Below are maximum atomic spin moment and maximum gap near the Fermi level of 8 point defects in crystals that contain oxygen. All values were calculated with r2SCAN+D3(BJ) using the unnamed plane-wave code. All geometries come from a prior relaxation with PBE.

```
crystal    crystal structure                             defect  max. spin moment of an atom (μB)  max. gap near the Fermi level (eV)
HfSiO4              I4_1/amd       Hf vacancy, cell of 35 atoms                              0.42                               4.212
Y2Si2O7                 C2/m       Si vacancy, cell of 32 atoms                              0.92                               3.406
HfGeO4                I4_1/a       Ge vacancy, cell of 23 atoms                              0.73                               3.316
Si2GeO6                   C2                            4.17% N                              0.58                               2.612
ZrHfO4                  C2/m                             25% Sb                              0.16                               2.608
La2O3                  P-3m1         As-doped, cell of 30 atoms                              0.42                               2.531
Sc2TaNbO8                 P2  Cu interstitial, cell of 25 atoms                              0.19                               1.485
VS2O8                     R3  Li interstitial, cell of 34 atoms                              1.29                               0.878
```

In this set, maximum gap near the Fermi level shows no clear dependence on maximum atomic spin moment. The maximum gap near the Fermi level is largest for the Hf vacancy in HfSiO4 at 4.212 eV and smallest for the Li interstitial in VS2O8 at 0.878 eV. 3 entries contain silicon. Their maximum gap near the Fermi level averages 3.410 eV, compared with 2.164 eV for the others.